**Calculated mean nearest-neighbour distance and lattice parameter c for crystals of space group C222 that contain selenium**

Below are mean nearest-neighbour distance and lattice parameter c for 7 crystals of space group C222 that contain selenium. All numbers come from PBE calculations run in Quantum ESPRESSO.

```
crystal     mean nearest-neighbour distance (Å)   c (Å)
Zn3SeS2                                  2.4171  8.8661
Zr2HfTiSe8                               2.6086  7.4767
ZrTi3Se8                                 2.5522  7.3071
Ti8SeC2S                                 2.1652  6.4146
Cd6TeSeS4                                2.6135  6.1006
Zn6Te4SeS                                2.5453  5.9970
Mn2SeS                                   2.4133  5.6773
```

The lattice parameter c ranges from 5.6773 Å for Mn2SeS to 8.8661 Å for Zn3SeS2. Here the lattice parameter c gives no useful hint about the mean nearest-neighbour distance.